For 15 crystals that contain arsenic, longitudinal speed of sound and transverse speed of sound were computed using SevenNet-l3i5 in SevenNet, and the results are collected below. Mean atomic masses come from the formulas, not from the calculations.

```
crystal          structure  longitudinal speed of sound (km/s)  transverse speed of sound (km/s)  mean atomic mass (u)
Ba2AsPBr2               P1                                3.22                              1.55                    90
Ba2AlAs               Amm2                                3.08                              1.80                    94
Li2BiAsF12             P-1                                2.91                              1.82                    33
VNiAs         half-Heusler                                4.64                              1.83                    62
MgSnAs2               P3m1                                3.85                              1.83                    73
GaCo2As               P2_1                                4.90                              2.18                    66
CoAs                  Pnma                                5.17                              2.45                    67
Al3Ga3SbAs5           P3m1                                4.68                              2.52                    66
GaAlAs2              P-4m2                                4.87                              2.62                    62
AsNO            I2_12_12_1                                4.49                              2.63                    35
PbSbAsO6              P312                                4.96                              2.63                    56
TaWMo2As2P2           Pmm2                                5.10                              2.64                    96
Al3SbAs2              P3m1                                4.99                              2.66                    59
AlGa4SbAs2P2            Cm                                4.88                              2.70                    64
Li6BiAsO8               P2                                5.52                              3.17                    28
```

Crystals with a higher transverse speed of sound mostly have a higher longitudinal speed of sound as well, though not in every case. Compare AlGa4SbAs2P2 with CoAs. The transverse speed of sound of AlGa4SbAs2P2 is 2.70 km/s, that of CoAs 2.45 km/s, and yet the longitudinal speed of sound of AlGa4SbAs2P2 (4.88 km/s) is lower than that of CoAs (5.17 km/s). Here too the tendency breaks down. With 2.63 km/s, AsNO has a higher transverse speed of sound than GaCo2As (2.18 km/s). Its longitudinal speed of sound of 4.49 km/s is nonetheless lower than the 4.90 km/s found for GaCo2As.